## Computed effective electron mass, mean nearest-neighbour distance and band gap for crystals of 5 elements

This table gathers effective electron mass, mean nearest-neighbour distance and band gap for 8 crystals of 5 elements. All of them came from PBEsol calculations run in GPAW 26.7.0.

```json
[
  {"crystal": "ZnHgSiSe2S2", "structure": "P-4", "electron mass (mₑ)": 0.17, "mean nearest-neighbour distance (Å)": 2.293, "band gap (eV)": 1.1},
  {"crystal": "Cs4NaLiSb2Cl12", "structure": "I4/mmm", "electron mass (mₑ)": 0.22, "mean nearest-neighbour distance (Å)": 2.816, "band gap (eV)": 1.0},
  {"crystal": "Zn2Be2Te2SeS", "structure": "P3m1", "electron mass (mₑ)": 0.25, "mean nearest-neighbour distance (Å)": 2.361, "band gap (eV)": 1.0},
  {"crystal": "HfSiGePbO8", "structure": "P2", "electron mass (mₑ)": 0.31, "mean nearest-neighbour distance (Å)": 1.887, "band gap (eV)": 1.6},
  {"crystal": "BaCaMgTeO6", "structure": "F-43m", "electron mass (mₑ)": 0.36, "mean nearest-neighbour distance (Å)": 2.112, "band gap (eV)": 2.5},
  {"crystal": "Cs2AlInBrCl5", "structure": "I4mm", "electron mass (mₑ)": 0.40, "mean nearest-neighbour distance (Å)": 2.699, "band gap (eV)": 2.4},
  {"crystal": "SrTaPbBiO6", "structure": "Cm", "electron mass (mₑ)": 0.82, "mean nearest-neighbour distance (Å)": 2.083, "band gap (eV)": 1.9},
  {"crystal": "LaTiAlSnO6", "structure": "F-43m", "electron mass (mₑ)": 1.36, "mean nearest-neighbour distance (Å)": 2.065, "band gap (eV)": 2.0}
]
```

Among the 4 crystals that contain oxygen, the band gap averaged 2.0 eV, against 1.4 eV among the rest. Broadly, the crystals with the larger band gaps were also those with the larger effective electron masses. The tendency did not hold for BaCaMgTeO6 and SrTaPbBiO6. Although BaCaMgTeO6 had the larger band gap, 2.5 eV against 1.9 eV, its effective electron mass was smaller (0.36 mₑ against 0.82 mₑ).